# Table of density, band gap and lattice parameter a for crystals of space group Imm2 that contain selenium

The table below lists the density, band gap and lattice parameter a of 6 crystals of space group Imm2 that contain selenium, as calculated with WC in SIESTA.

| crystal | density (g/cm³) | band gap (eV) | a (Å) |
|---|---|---|---|
| MgZn2Se3 | 4.47 | 1.69 | 4.0862 |
| Zn5TeSeS3 | 4.92 | 1.24 | 3.9360 |
| Cd3Te2Se | 5.76 | 0.54 | 4.5118 |
| Sc2GeTe2Se2 | 5.29 | 0.26 | 5.6289 |
| GeBi2Te2Se2 | 6.97 | 0.00 | 5.9698 |
| GeSb2Te2Se2 | 5.90 | 0.00 | 5.8727 |

Crystals with a larger band gap tended to have a smaller lattice parameter a. Compared with Zn5TeSeS3, MgZn2Se3 had a larger band gap, 1.69 eV against 1.24 eV, and yet a larger lattice parameter a, 4.0862 Å against 3.9360 Å, contrary to the tendency.

Not all of these crystals were necessarily accessible in practice. The calculations did not address this, and some structures were purely hypothetical.